**The net spin moments per atom outside the frozen 4f shells of crystals that contain cobalt**

Here are the net spin moments per atom outside the frozen 4f shells I calculated for 13 crystals that contain cobalt, using PBE as implemented in VASP 6.6.1. The mean atomic mass is listed only for reference, since it follows from the formula rather than from the calculations.

```
crystal,structure,mean atomic mass (u),"net moment per atom, without frozen 4f (μB)"
PrMn4Co8,I4/mmm,64,1.17
SmV2Fe5Co5,Imm2,64,1.05
Tm3Co8Sn4,P6_3mc,97,0.47
Ho2CoNi2Rh,Pnma,102,0.26
Pr3Co4Si4,Immm,70,0.09
SmIn3Co,P4/mmm,111,0.06
ErCo4Ge2,P4_2/mnm,78,0.04
Sm9Co5Si8,Immm,85,0.01
Ho4Co7Si2,Pbam,87,0.00
ErYCoGe2,C2/m,92,0.00
ErCo2P,Pnma,79,0.00
Dy6Co6P17,I-43m,64,0.00
HoCo4Sb12,Im-3,110,0.00
```

Sorting the table by net spin moment per atom outside the frozen 4f shells does not bring the mean atomic mass into any recognisable order.